For 8 crystals of space group C2/m that contain iodine, band gaps as calculated with LDA using FLEUR MaX-R8.1. Structures were relaxed beforehand with PBE+D3(BJ). Mean atomic mass follows from the formula, not from the calculations.

```
crystal    band gap (eV)  mean atomic mass (u)
GaCuI2Br2            0.0                 91.15
NbBiI8               0.2                131.71
ScAuI4               0.3                124.92
La2GeI2              0.3                120.85
AlCuI4               0.4                 99.69
CaCdI4               2.1                110.01
BiI3                 2.1                147.42
YI3                  2.4                117.40
```

YI3 has the largest band gap (2.4 eV), and GaCuI2Br2 has the smallest band gap (0.0 eV). No clear link between mean atomic mass and band gap appears here.

Calculated with LDA, band gaps usually come out smaller than in measurements.